Exercise: comparing distance to the site's neighbours and change in volume per atom across point defects in crystals that contain scandium

Here we look at 16 point defects in crystals that contain scandium. Their distance to the site's neighbours and change in volume per atom were calculated with PBE, using VASP, and are collected in the table.

<table>
<tr><th>crystal</th><th>crystal structure</th><th>defect</th><th>mean distance to neighbours (Å)</th><th>change in volume (%)</th></tr>
<tr><td>Sc2CdS4</td><td>I-4</td><td>Zn-doped, cell of 35 atoms</td><td>2.3637</td><td>−1.089</td></tr>
<tr><td>ScAlSb2</td><td>R3m</td><td>Ca-doped, cell of 28 atoms</td><td>3.0989</td><td>1.053</td></tr>
<tr><td>ScTaSi2O8</td><td>I-4m2</td><td>25% Al</td><td>1.7511</td><td>1.891</td></tr>
<tr><td>ScAlIn2N4</td><td>P-42m</td><td>Si-doped, cell of 32 atoms</td><td>1.7986</td><td>−0.289</td></tr>
<tr><td>Sc2InN3</td><td>P-3m1</td><td>Sn-doped, cell of 36 atoms</td><td>2.2483</td><td>−0.237</td></tr>
<tr><td>ScN</td><td>rock salt</td><td>12.5% Ti</td><td>2.1839</td><td>−2.747</td></tr>
<tr><td>ScV2BrN2</td><td>P-6m2</td><td>Se-doped, cell of 24 atoms</td><td>2.3266</td><td>−0.372</td></tr>
<tr><td>Sc5In2N7</td><td>R-3m</td><td>6.67% Ti</td><td>2.1784</td><td>−0.873</td></tr>
<tr><td>ScCo3B2</td><td>P6/mmm</td><td>8.33% C</td><td>1.9714</td><td>−0.447</td></tr>
<tr><td>LaScSi2O7</td><td>C2</td><td>14.3% N</td><td>1.7227</td><td>2.704</td></tr>
<tr><td>Sc3Al2N5</td><td>R-3m</td><td>11.1% Hf</td><td>2.2011</td><td>0.132</td></tr>
<tr><td>Sc2Si2O7</td><td>C2/m</td><td>Sb-doped, cell of 33 atoms</td><td>1.9789</td><td>3.022</td></tr>
<tr><td>Sc3GaN4</td><td>R-3m</td><td>6.25% S</td><td>2.4039</td><td>3.358</td></tr>
<tr><td>Sc3AlN4</td><td>R-3m</td><td>16.7% Cd</td><td>2.4185</td><td>2.827</td></tr>
<tr><td>ScTa2AlO8</td><td>Imm2</td><td>P-doped, cell of 36 atoms</td><td>2.4089</td><td>3.034</td></tr>
<tr><td>ScBO3</td><td>R-3c</td><td>8.33% N</td><td>1.4426</td><td>1.158</td></tr>
</table>

Comparing the distance to the site's neighbours and the change in volume per atom column, we find no clear trend between them. In this set, no crystal has a change in volume per atom above that of Sc3GaN4 with 6.25% S (3.358 %), and none has one below that of ScN with 12.5% Ti (−2.747 %). Averaged over the 5 crystals that contain oxygen, the change in volume per atom is 2.362 %, against 0.120 % for the remaining crystals. Look at Zn-doped Sc2CdS4 (distance to the site's neighbours 2.3637 Å, change in volume per atom −1.089 %) and P-doped ScTa2AlO8 (distance to the site's neighbours 2.4089 Å, change in volume per atom 3.034 %): close in the one, clearly apart in the other.